### Point defects in crystals that contain aluminium: defect formation energy and density of states near the Fermi level

The table below lists the defect formation energy and density of states near the Fermi level of 11 point defects in crystals that contain aluminium, as calculated with PBE in CP2K 2026.2.

```
crystal    crystal structure                                                                      defect  defect formation energy (eV)  DOS within 0.4 eV of the Fermi level (states/eV per atom)
CaAl2            cubic Laves                                         Al-on-Ca antisite, cell of 24 atoms                         0.627                                                      0.504
Al2Mo                 P4/mmm                                                Mo vacancy, cell of 35 atoms                         1.730                                                      0.489
AlWBi                   I4mm                                          Bi-on-W antisite, cell of 27 atoms                         2.427                                                      0.385
Al10WMo                 P312                                  Al vacancy (site 2 of 5), cell of 35 atoms                         1.883                                                      0.288
Al2RuB6                 R-3m                                                Al vacancy, cell of 35 atoms                        -1.562                                                      0.247
LiYAlSi2                Imm2                                                Li vacancy, cell of 34 atoms                         1.607                                                      0.474
Hf5Al2C3                R-3m                                          C-on-Al antisite, cell of 30 atoms                         3.243                                                      0.306
AlRhRu                  I4mm                                                Rh vacancy, cell of 26 atoms                         1.752                                                      1.180
Zr10Al6O               P-31m                                           Al interstitial, cell of 35 atoms                         1.412                                                      0.817
ZrHfAl4C5                R3m                           Hf-on-Al antisite (site 2 of 4), cell of 33 atoms                        -0.780                                                      0.111
Al                       hcp  N interstitial, −2.4% biaxial strain in the (0001) plane, cell of 37 atoms                        -0.761                                                      0.389
```

The Rh vacancy in AlRhRu is found to have the highest density of states near the Fermi level in the table (1.180 states/eV per atom), while the Hf-on-Al antisite in ZrHfAl4C5 has the lowest (0.111 states/eV per atom). No consistent connection is found between the density of states near the Fermi level and the defect formation energy of the crystals listed. The Bi-on-W antisite in AlWBi and the N interstitial in Al have nearly the same density of states near the Fermi level (0.385 states/eV per atom and 0.389 states/eV per atom), but clearly different values of the defect formation energy (2.427 eV and -0.761 eV).

Defect energies are for neutral defects, with atoms exchanged with the pure elements.